# Films that contain selenium: mean nearest-neighbour distance, surface energy, band gap and electron affinity

The table gives calculated values of the mean nearest-neighbour distance, surface energy, band gap and electron affinity for 9 films that contain selenium. The calculations were done in the unnamed plane-wave code with r2SCAN+D3(BJ)-ATM.

```
crystal          crystal structure    film  mean nearest-neighbour distance (Å)  surface energy (J/m²)  band gap (eV)  electron affinity (eV)
Bi2SeO6(110)                  Ccce   8.0 Å                                 1.88                  0.405           3.14                     3.7
SrAlGaSe4(100)              P4/nbm  15.3 Å                                 2.51                  0.357           2.50                     3.8
Nb2Se3(010)                 P2_1/m   3.4 Å                                 2.52                  0.806           0.15                     4.7
InAgSe2(110)                 I-42d  12.9 Å                                 2.58                  0.442           1.19                     4.6
CuBSe2(110)                  I-42d   7.4 Å                                 2.10                  0.431           1.31                     3.9
RuPSe(010)                  P2_1/c   5.9 Å                                 2.31                  1.439           0.36                     4.7
In2AgAsSe2(100)              I-4m2   4.3 Å                                 2.54                  0.469           0.59                     4.2
AlCuSe2(110)                 I-42d   4.0 Å                                 2.34                  0.499           2.94                     3.1
Rb2Se(110)            antifluorite  23.0 Å                                 3.43                  0.295           2.00                     1.5
```

Crystals with a larger band gap mostly have a smaller electron affinity, although this is a tendency and not a strict rule. Bi2SeO6(110) and Rb2Se(110) go against this tendency. Bi2SeO6(110) has the larger band gap of the two (3.14 eV against 2.00 eV), but its electron affinity (3.7 eV) is larger than that of Rb2Se(110) (1.5 eV). Of the crystals in the table, Bi2SeO6(110) has the largest band gap, at 3.14 eV, and Nb2Se3(010) has the smallest band gap, at 0.15 eV.